This table holds calculated volumes per atom of 13 crystals that contain oxygen. Method: PET-OMat-S, program: UPET 0.3.1. The mean atomic mass follows directly from the composition and was not calculated.

| crystal | volume per atom (Å³) | mean atomic mass (u) |
|---|---|---|
| Bi2SO2 (I4/mmm) | 18.1 | 96.40 |
| PrBrO (P4/nmm) | 24.2 | 78.94 |
| HfO2 (I4_1/amd) | 14.1 | 70.16 |
| Sr2HfSnO6 (P4/mmm) | 14.0 | 56.84 |
| Sr2PdTeO6 (I4/m) | 13.8 | 50.53 |
| Li2NiW2O8 (P-1) | 10.8 | 43.71 |
| SrCoNO2 (P4/mmm) | 11.7 | 38.51 |
| MgZn2O3 (Cm) | 12.3 | 33.84 |
| Fe3SO6 (R3) | 12.6 | 29.56 |
| MgV2O4 (Imma) | 11.2 | 27.17 |
| Li2ZnO2 (P-3m1) | 9.0 | 22.25 |
| Mg2SiO4 (I-42d) | 11.6 | 20.10 |
| Li2O (antifluorite) | 8.3 | 9.96 |

Crystals with a larger volume per atom mostly have a higher mean atomic mass as well. Fe3SO6 does not fit this trend. Its volume per atom is larger than that of Li2NiW2O8 (12.6 Å³ against 10.8 Å³), yet its mean atomic mass is lower (29.56 u against 43.71 u). The 3 crystals that contain lithium have a mean volume per atom of 9.4 Å³, the others one of 14.4 Å³. Volume per atom ranges from 8.3 Å³ for Li2O to 24.2 Å³ for PrBrO. Some of these crystals exist only on paper. Calculations like these do not tell whether all of them can be made.